# Elastic constant C44, maximum zone-centre phonon frequency without LO shift, Debye temperature and elastic constant C33 of crystals that contain oxygen from calculation

All values of elastic constant C44, maximum zone-centre phonon frequency without LO shift, Debye temperature and elastic constant C33 in the table refer to 11 crystals that contain oxygen and were computed with Quantum ESPRESSO 7.5 at the PBEsol level.

| crystal | structure | C44 (GPa) | max. phonon at Γ, no LO shift (cm⁻¹) | elastic Debye temperature (K) | C33 (GPa) |
|---|---|---|---|---|---|
| Li2TaNbO6 | R-3 | 111 | 891.49 | 610 | 284 |
| AlInO3 | R-3c | 93 | 704.29 | 555 | 304 |
| ScAlGa2O6 | R3 | 90 | 675.09 | 667 | 315 |
| LiInO2 | I4_1/amd | 71 | 539.09 | 467 | 91 |
| MgHfB2O6 | R-3 | 68 | 1229.69 | 596 | 191 |
| In2O3 | R-3c | 61 | 589.52 | 423 | 210 |
| NiSb2O6 | P-31m | 58 | 627.61 | 477 | 170 |
| CaZn3O4 | R-3m | 57 | 540.16 | 478 | 266 |
| GeSb2O6 | P-31m | 38 | 621.21 | 408 | 111 |
| MgCuO2 | P-4m2 | 33 | 548.34 | 455 | 98 |
| Na2GaH4ClO4 | P4/nmm | 23 | 3575.18 | 368 | 48 |

Of all entries, Li2TaNbO6 shows the highest elastic constant C44, 111 GPa, and Na2GaH4ClO4 the lowest, 23 GPa. Across the table, the Debye temperature generally follows the elastic constant C44: where the elastic constant C44 is higher, the Debye temperature is usually higher too. This trend does not hold for every pair, however. Of LiInO2 and CaZn3O4, LiInO2 has the higher elastic constant C44 (71 GPa against 57 GPa), yet its Debye temperature (467 K) is lower than that of CaZn3O4 (478 K). These calculations do not establish that all of the crystals can be made. Some of them exist only on paper.